**Volume per atom, formation energy and density of states near the Fermi level computed for crystals of space group Cmcm that contain germanium**

The following table gives calculated values of volume per atom, formation energy and density of states near the Fermi level for 9 crystals of space group Cmcm that contain germanium. All calculations used PBEsol and were run in GPAW 26.7.0.

```
crystal  volume per atom (Å³)  formation energy (eV/atom)  DOS within 0.2 eV of the Fermi level (states/eV per atom)
GeH4                     7.86                       0.268                                                        0.1
WSiGe                   14.17                      -0.218                                                        0.2
Co3SiGe                 11.72                      -0.271                                                        0.6
Pt3Ge2                  15.98                      -0.459                                                        0.4
TiGe2                   15.71                      -0.510                                                        0.3
HfGe2                   17.47                      -0.568                                                        0.3
BaGe                    31.90                      -0.638                                                        0.3
ZrGe2                   17.73                      -0.710                                                        0.3
YAlGe                   19.84                      -0.728                                                        0.3
```

The formation energy and the volume per atom tend to run in opposite directions: where the formation energy is higher, the volume per atom is usually smaller. An exception: WSiGe has a higher formation energy than Co3SiGe (-0.218 eV/atom and -0.271 eV/atom), but the volume per atom of WSiGe, 14.17 Å³, is larger than that of Co3SiGe, 11.72 Å³.